### Calculated maximum zone-centre phonon frequency without LO shift and volume per atom of crystals that contain nickel

This table contains calculated values of maximum zone-centre phonon frequency without LO shift and volume per atom for 17 crystals that contain nickel. All calculations were done in LAMMPS 22 Jul 2025 using EAM.

```
crystal,structure,"max. phonon at Γ, no LO shift (cm⁻¹)",volume per atom (Å³)
Al2CoNi,P4/mmm,362.88,11.52
CoNi3,Cu3Au type,318.67,10.96
ZrNi6Mo,Pmm2,316.33,12.22
Co2NiCu,R-3m,311.60,11.23
Co2NiCu,R3m,310.92,11.24
Fe2CoNi4Pt,Pmmm,302.38,11.34
Co3NiCu,R3m,301.83,11.22
Ni4Pt,C2/m,297.36,11.33
Al4NiCu2,R3m,289.99,14.68
Fe7Co4Ni3,P4mm,283.62,11.44
Fe2NiPt,I4/mmm,268.85,11.78
CoNiCu,Imm2,266.05,11.26
NiAg,P3m1,257.77,14.49
Ni2PdPt,Pmm2,257.42,12.74
CoNiPt2,Cm,254.53,12.74
AlNiCuAu,F-43m,250.35,14.04
Ta3Ni,Cu3Au type,204.31,15.16
```

The volume per atom ranges from 10.96 Å³ for CoNi3 to 15.16 Å³ for Ta3Ni. For most crystals in the table, a larger volume per atom corresponds to a lower maximum zone-centre phonon frequency without LO shift. Al2CoNi has a larger volume per atom than Co3NiCu (11.52 Å³ against 11.22 Å³), but its maximum zone-centre phonon frequency without LO shift is higher (362.88 cm⁻¹ against 301.83 cm⁻¹). The same kind of exception occurs for ZrNi6Mo and CoNiCu. Although ZrNi6Mo has the larger volume per atom of the two (12.22 Å³ against 11.26 Å³), its maximum zone-centre phonon frequency without LO shift is higher: 316.33 cm⁻¹ against 266.05 cm⁻¹. Al2CoNi and Fe7Co4Ni3 differ little in volume per atom (11.52 Å³ against 11.44 Å³) but clearly in maximum zone-centre phonon frequency without LO shift (362.88 cm⁻¹ against 283.62 cm⁻¹). Averaged over the 9 crystals that contain cobalt, the volume per atom is 11.44 Å³, compared with 13.30 Å³ for the remaining crystals.